Calculated transverse speed of sound and lattice parameter a of crystals of space group Imm2 that contain phosphorus

The 14 crystals of space group Imm2 that contain phosphorus in the table below are compared by their transverse speed of sound and lattice parameter a, which were computed with the unnamed plane-wave code at the PBEsol level.

```
crystal     transverse speed of sound (km/s)  a (Å)
In5As4P                                 2.25   4.28
Al2In3P5                                3.06   4.04
GaIn2P3                                 2.85   4.04
TaNbP2                                  3.65   3.31
Al3AsP2                                 3.92   3.92
Ga5AsP4                                 3.40   3.88
Al5As2P3                                3.84   3.93
Al3As2P                                 3.55   3.97
In5As2P3                                2.42   4.22
Al5As4P                                 3.43   3.98
In3AsP2                                 2.45   4.21
GaIn4Sb2P3                              2.30   4.26
Al2Ga2InP5                              3.51   3.91
AuSi2P3                                 3.01   3.75
```

There is a tendency in the table for a higher transverse speed of sound to go together with a smaller lattice parameter a, even if not every crystal fits it. An example that breaks the trend is Al3As2P, whose transverse speed of sound of 3.55 km/s is higher than the 3.01 km/s of AuSi2P3, but whose lattice parameter a of 3.97 Å is larger than the 3.75 Å of AuSi2P3. Taking only the 7 crystals that contain indium, the mean transverse speed of sound is 2.69 km/s, while for the remaining crystals it is 3.54 km/s.